Crystals of space group Pmm2 compared by volume per atom, minimum optical phonon frequency and formation energy

Below are volume per atom, minimum optical phonon frequency and formation energy for 8 crystals of space group Pmm2. All numbers come from MACE-MPA-0 calculations run in MACE.

```
crystal      volume per atom (Å³)  min. optical phonon at Γ (cm⁻¹)  formation energy (eV/atom)
MgZnHg2Se4                   28.1                            13.42                     -0.5827
Na2Ag2BrCl3                  23.8                            18.96                     -1.1733
RuWCN                         9.8                            33.60                      0.1394
Al2Cd3Pt3                    18.1                            44.97                     -0.3664
ZnSnSbP                      27.5                            58.03                     -0.0853
Cu3Ir                        12.7                            87.42                      0.0878
TaNbCo5Ru                    12.7                           104.79                     -0.1774
FeCo2Ni4Cu                   11.2                           142.01                      0.0032
```

Of all entries, RuWCN has the highest formation energy (0.1394 eV/atom) and Na2Ag2BrCl3 the lowest (-1.1733 eV/atom). The formation energy mostly runs against the volume per atom here, with some exceptions. Not every pair fits. ZnSnSbP has 27.5 Å³ for the volume per atom and Al2Cd3Pt3 has 18.1 Å³, but the formation energy of ZnSnSbP (-0.0853 eV/atom) is higher than that of Al2Cd3Pt3 (-0.3664 eV/atom).